### Notes on surface energy and mean nearest-neighbour distance in films with (010) faces that contain molybdenum

Calculated surface energy and mean nearest-neighbour distance for 18 films with (010) faces that contain molybdenum (PET-MAD-S 1.6, UPET).

| crystal | crystal structure | film | surface energy (J/m²) | mean nearest-neighbour distance (Å) |
|---|---|---|---|---|
| W5Mo(010) | Cmmm | 8.9 Å | 3.435 | 2.670 |
| NbWMo2(010) | Cmm2 | 4.5 Å | 2.806 | 2.584 |
| W3Mo(010) | Cmmm | 8.9 Å | 3.389 | 2.669 |
| Ta2W2Mo(010) | Fmm2 | 4.6 Å | 2.955 | 2.640 |
| TiMo3N2(010) | Imm2 | 8.4 Å | 1.977 | 2.078 |
| HfMoAs4(010) | Cm | 8.4 Å | 1.562 | 2.563 |
| W2Mo(010) | Cmmm | 9.5 Å | 3.849 | 2.641 |
| HfMoO5(010) | Cm | 5.7 Å | 0.400 | 1.823 |
| Ta2WMo3(010) | Amm2 | 9.2 Å | 2.886 | 2.683 |
| NaMoO3F(010) | P2_1/m | 3.7 Å | 0.351 | 1.860 |
| IrMoO5(010) | Amm2 | 7.9 Å | 0.680 | 1.856 |
| WMoSi3Ge(010) | Amm2 | 4.6 Å | 2.039 | 2.512 |
| TiMo(010) | Cmmm | 11.7 Å | 2.381 | 2.669 |
| HfNb2MoC4(010) | C2/m | 6.3 Å | 3.210 | 2.095 |
| Mo2AsP(010) | Pmc2_1 | 19.2 Å | 2.396 | 2.434 |
| NbMo5(010) | Cmmm | 4.5 Å | 2.688 | 2.566 |
| AlMo3(010) | Immm | 8.8 Å | 2.739 | 2.627 |
| Ti2Mo2CN(010) | Imm2 | 6.3 Å | 2.259 | 2.036 |

The mean nearest-neighbour distance broadly follows the surface energy: a higher surface energy usually comes with a larger mean nearest-neighbour distance. Against the trend, HfNb2MoC4(010) has a mean nearest-neighbour distance of 2.095 Å, smaller than the 2.669 Å of TiMo(010), even though its surface energy of 3.210 J/m² is higher than the 2.381 J/m² of TiMo(010). The largest mean nearest-neighbour distance in the table is that of Ta2WMo3(010) (2.683 Å), the smallest that of HfMoO5(010) (1.823 Å).